The table below lists the Debye temperature, bulk modulus and estimated Vickers hardness of 9 crystals that contain arsenic, calculated with MACE-MPA-0 in MACE.

| crystal | elastic Debye temperature (K) | bulk modulus (GPa) | estimated Vickers hardness (GPa) |
|---|---|---|---|
| Ga4Sb2AsP (Pm) | 271.47 | 56 | 4.5 |
| Ga2In2SbAs2P (Pm) | 242.01 | 53 | 3.7 |
| AlGa4As5 (Imm2) | 307.25 | 68 | 5.1 |
| Ga2SbAs (P-4m2) | 254.14 | 51 | 4.1 |
| AlInAs2 (P-4m2) | 267.62 | 64 | 4.0 |
| Al3InSbAs3 (Cm) | 285.49 | 63 | 4.2 |
| Al2Ga4Sb2AsP3 (Cm) | 330.72 | 70 | 5.3 |
| In4Sb2AsP (Cm) | 196.17 | 46 | 2.8 |
| Al5SbAs4 (I-4m2) | 331.89 | 74 | 4.8 |

In general, a higher bulk modulus goes with a higher Debye temperature, although the trend is not strict. Ga2In2SbAs2P and Ga2SbAs run against this tendency. Ga2In2SbAs2P has the higher bulk modulus of the two (53 GPa and 51 GPa), while its Debye temperature is lower (242.01 K and 254.14 K).